# Results for crystals that contain zinc: refractive index, static permittivity, maximum zone-centre phonon frequency without LO shift and formation energy

The following table holds results for 6 crystals that contain zinc, namely their refractive index, static permittivity, maximum zone-centre phonon frequency without LO shift and formation energy. These were computed with PBEsol in VASP 6.6.1.

```
crystal           long-wavelength refractive index  static relative permittivity  max. phonon at Γ, no LO shift (cm⁻¹)  formation energy (eV/atom)
MgZn3Se4 (P-4m2)                             2.580                          9.48                                   329                       −0.79
Mg2ZnO3 (C2/m)                               1.944                         13.81                                   588                       −2.35
ZnGeO3 (R-3)                                 2.101                         14.91                                   676                       −1.68
Zn2SiO4 (Pbam)                               2.054                         16.28                                   793                       −1.98
ZnAlInO4 (R3m)                               2.023                          9.93                                   675                       −2.13
MgZnTeSe (P3m1)                              2.568                          9.26                                   274                       −0.78
```

The two ends of the formation energy column are MgZnTeSe, whose value of −0.78 eV/atom is the highest, and Mg2ZnO3, whose value of −2.35 eV/atom is the lowest. In this table, a higher formation energy mostly goes along with a higher refractive index. One exception is MgZnTeSe compared with MgZn3Se4: its formation energy is higher, −0.78 eV/atom against −0.79 eV/atom, but its refractive index of 2.568 is lower than the 2.580 of MgZn3Se4. Taken together, the 3 crystals in the table that contain magnesium have a mean formation energy of −1.31 eV/atom. For the other crystals, the mean is −1.93 eV/atom.